The table below lists the longitudinal speed of sound, transverse speed of sound, density and lattice parameter b of 8 crystals of space group Immm, all calculated with SevenNet-l3i5+D3(BJ) in SevenNet 0.13.0.

| crystal | longitudinal speed of sound (km/s) | transverse speed of sound (km/s) | density (g/cm³) | b (Å) |
|---|---|---|---|---|
| Hf2GeSnO8 | 6.5 | 3.467 | 7.947 | 6.69 |
| MgZn3F8 | 5.8 | 2.857 | 4.382 | 6.68 |
| Mg3ZnF8 | 6.6 | 3.603 | 3.558 | 6.60 |
| Li9Bi2Sb | 3.8 | 1.925 | 4.797 | 6.53 |
| Mg4HgO5 | 6.5 | 3.381 | 5.895 | 4.40 |
| CaMg4O5 | 8.8 | 5.316 | 3.515 | 4.39 |
| Mg4CdO5 | 7.6 | 4.350 | 4.696 | 4.37 |
| Mg4ZnO5 | 8.2 | 4.814 | 4.265 | 4.23 |

On the whole, the transverse speed of sound is higher where the longitudinal speed of sound is higher. This is a tendency, not a strict law.